This table collects calculated density, Young's modulus and formation energy for 12 crystals that contain antimony, obtained with PET-OMat-S in UPET.

```json
[
  {"crystal": "In4Sb3P", "structure": "P-43m", "density (g/cm³)": 5.250, "Young's modulus (GPa)": 53, "formation energy (eV/atom)": -0.1130},
  {"crystal": "In5Cu3Sn3Sb", "structure": "Amm2", "density (g/cm³)": 6.953, "Young's modulus (GPa)": 20, "formation energy (eV/atom)": 0.0382},
  {"crystal": "Al2Ga2SbAsP2", "structure": "P-4", "density (g/cm³)": 3.978, "Young's modulus (GPa)": 99, "formation energy (eV/atom)": -0.3706},
  {"crystal": "Ga6In6SbAs2P9", "structure": "Pm", "density (g/cm³)": 4.632, "Young's modulus (GPa)": 87, "formation energy (eV/atom)": -0.2662},
  {"crystal": "AlIn6Sb4P3", "structure": "R3m", "density (g/cm³)": 4.932, "Young's modulus (GPa)": 57, "formation energy (eV/atom)": -0.1208},
  {"crystal": "Ga6Sb3AsP2", "structure": "P31m", "density (g/cm³)": 4.926, "Young's modulus (GPa)": 79, "formation energy (eV/atom)": -0.1985},
  {"crystal": "LiSbTe2", "structure": "Imma", "density (g/cm³)": 5.582, "Young's modulus (GPa)": 52, "formation energy (eV/atom)": -0.4226},
  {"crystal": "AlGaInSb3", "structure": "P3m1", "density (g/cm³)": 4.949, "Young's modulus (GPa)": 56, "formation energy (eV/atom)": -0.1123},
  {"crystal": "RuSbAs", "structure": "Pmn2_1", "density (g/cm³)": 8.470, "Young's modulus (GPa)": 194, "formation energy (eV/atom)": -0.2633},
  {"crystal": "Al2Ga3In4BSb10", "structure": "C2", "density (g/cm³)": 5.207, "Young's modulus (GPa)": 61, "formation energy (eV/atom)": -0.0232},
  {"crystal": "Al2Ga2SbAs2P", "structure": "P2", "density (g/cm³)": 4.210, "Young's modulus (GPa)": 93, "formation energy (eV/atom)": -0.3311},
  {"crystal": "V2AgSb3", "structure": "P-4m2", "density (g/cm³)": 8.057, "Young's modulus (GPa)": 102, "formation energy (eV/atom)": 0.0894}
]
```

The Young's modulus of RuSbAs, 194 GPa, is the highest value in the table, and that of In5Cu3Sn3Sb, 20 GPa, is the lowest. For these crystals, knowing the Young's modulus says little about the formation energy. A similar Young's modulus does not mean a similar formation energy here: In4Sb3P and LiSbTe2 have 53 GPa and 52 GPa, but -0.1130 eV/atom and -0.4226 eV/atom. For the 5 crystals that contain arsenic, the mean Young's modulus comes to 110 GPa. The remaining crystals have a mean of 57 GPa.